Values of formation energy and mean nearest-neighbour distance are given for 7 crystals of space group F-43m. All were obtained from MACE-MPA-0 calculations performed with MACE 0.3.16.

```
crystal     formation energy (eV/atom)  mean nearest-neighbour distance (Å)
BaLaAgTeO6                      -1.938                               2.1864
BaNaNbBiO6                      -2.214                               2.2382
BaNaCeNbO6                      -2.928                               2.2422
NaLiMn4S8                       -0.705                               2.3817
TaAlCo4                         -0.254                               2.4664
ErNi4Ag                         -0.314                               2.5918
Mn2CuPt                         -0.088                               2.6142
```

The formation energy is highest for Mn2CuPt, at -0.088 eV/atom, and lowest for BaNaCeNbO6, at -2.928 eV/atom. Where the formation energy is higher, the mean nearest-neighbour distance is mostly larger too. Although BaLaAgTeO6 has a higher formation energy than BaNaCeNbO6 (-1.938 eV/atom and -2.928 eV/atom), its mean nearest-neighbour distance of 2.1864 Å is smaller than the 2.2422 Å of BaNaCeNbO6.